**Calculated densities of states near the Fermi level for a set of crystals that contain titanium**

The table below lists the densities of states near the Fermi level of 9 crystals that contain titanium, calculated with r2SCAN in VASP. All calculations start from structures previously relaxed with PBEsol. The mean atomic mass column needs no calculation, since it is fixed by the formula of each crystal.

| crystal | structure | DOS within 0.2 eV of the Fermi level (states/eV per atom) | mean atomic mass (u) |
|---|---|---|---|
| TiWGe | P-62m | 0.78 | 101.45 |
| Ti2TaNbSi4 | Pmm2 | 0.47 | 60.24 |
| Ba2TiTaO6 | P4/mmm | 0.23 | 59.95 |
| HfTiNbN3 | Imm2 | 0.34 | 60.21 |
| TiAg2HgO4 | P-3m1 | 0.95 | 66.02 |
| Ti2Ta2Al5Ni | P4mm | 0.54 | 65.12 |
| Ti2Ni | antifluorite | 1.59 | 51.48 |
| TiAlN2 | I-42d | 0.55 | 25.72 |
| Ti2FeS4 | C2/m | 0.52 | 39.97 |

The highest density of states near the Fermi level in the table, 1.59 states/eV per atom, is found for Ti2Ni. At the other end, Ba2TiTaO6 has the lowest density of states near the Fermi level, 0.23 states/eV per atom. Across the table, the density of states near the Fermi level does not follow the mean atomic mass in any obvious way. If we split the table into crystals that contain tantalum and those that do not, the 3 in the first group have a mean density of states near the Fermi level of 0.41 states/eV per atom and the rest a mean of 0.79 states/eV per atom.